**Minimum direct gaps across a set of crystals that contain cadmium**

For 6 crystals that contain cadmium we list here the minimum direct gaps, which were obtained from calculations with HSE03, carried out in VASP. It should be said that the structures were not relaxed in these calculations but had been relaxed beforehand with r2SCAN. The mean atomic mass is listed alongside the calculated values, although it follows simply from the composition given by the formula.

| crystal | structure | mean atomic mass (u) | minimum direct gap (eV) |
|---|---|---|---|
| BaCd2As2 | P-3m1 | 102.4 | 0.788 |
| ZnCdHgTe3 | Imm2 | 126.9 | 0.821 |
| Cd8Te5Se3 | Pm | 110.9 | 0.952 |
| Zn3CdHgSe5 | Imm2 | 90.4 | 1.278 |
| CdZnS2 | Pmn2_1 | 60.5 | 2.387 |
| Mg2ZnCdO4 | P4/mmm | 36.3 | 3.659 |

Among these crystals the minimum direct gap is largest for Mg2ZnCdO4, at 3.659 eV, and smallest for BaCd2As2, at 0.788 eV. A tendency can be seen between the two properties, in that a larger minimum direct gap usually comes with a lower mean atomic mass. The tendency does not hold everywhere. Compared with BaCd2As2, ZnCdHgTe3 has the larger minimum direct gap (0.821 eV against 0.788 eV) but a mean atomic mass that is higher, 126.9 u against 102.4 u.

It should be kept in mind that such calculations say nothing about whether every one of these crystals can be made. Some exist only on paper.